Table of shear modulus and lattice parameter a for crystals of space group Pmmm that contain nickel

The following table contains calculated values: the shear modulus and lattice parameter a of 9 crystals of space group Pmmm that contain nickel, obtained with MEAM in LAMMPS 22 Jul 2025.

| crystal | shear modulus (GPa) | a (Å) |
|---|---|---|
| Mn2CoNi | 62 | 2.5523 |
| CrFeNi2 | 63 | 2.5477 |
| Mn2Fe4CoNi | 66 | 2.8956 |
| Mn2CoNi5 | 73 | 3.5476 |
| Fe6Co5Ni | 75 | 2.8666 |
| MnFe2Co2Ni7 | 85 | 3.5484 |
| Fe2Co3Ni3 | 91 | 3.5682 |
| Fe2CoNi5 | 92 | 3.5629 |
| Fe3CoNi8 | 93 | 3.5596 |

- As the lattice parameter a increases, the shear modulus mostly increases too.
- An exception is Fe2Co3Ni3. Its lattice parameter a of 3.5682 Å exceeds the 3.5596 Å of Fe3CoNi8, but its shear modulus, 91 GPa, is lower than that of Fe3CoNi8, 93 GPa.
- The lattice parameter a ranges from 2.5477 Å for CrFeNi2 to 3.5682 Å for Fe2Co3Ni3.